This table gives 9 crystals that contain oxygen with their formation energy and band gap, calculated in ABINIT with PBE. The mean atomic mass is fixed by the formula and is not a result of the runs.

| crystal | structure | mean atomic mass (u) | formation energy (eV/atom) | band gap (eV) |
|---|---|---|---|---|
| SiO2 | C222_1 | 20.0 | −2.77 | 5.57 |
| Li6WSiO8 | Pm | 23.8 | −2.33 | 3.32 |
| Li6MoSiO8 | Pm | 18.4 | −2.29 | 2.66 |
| SrSnO3 | Imma | 50.9 | −2.16 | 1.59 |
| TaNbCu2O6 | R3 | 49.7 | −1.92 | 0.51 |
| MgCrO3 | cubic perovskite | 24.9 | −1.80 | 0.00 |
| Sr2Co2O5 | P4/mmm | 41.5 | −1.80 | 0.00 |
| LiVC2O6 | R32 | 17.8 | −1.66 | 0.00 |
| Na4SnO4 | P-1 | 30.5 | −1.52 | 2.11 |

Band gap tends to be smaller where formation energy is higher. One exception: the formation energy of Na4SnO4 is higher than that of MgCrO3, −1.52 eV/atom against −1.80 eV/atom, yet its band gap, 2.11 eV, is larger than 0.00 eV. For the 3 crystals that contain silicon, mean band gap is 3.85 eV. For all others it is 0.70 eV.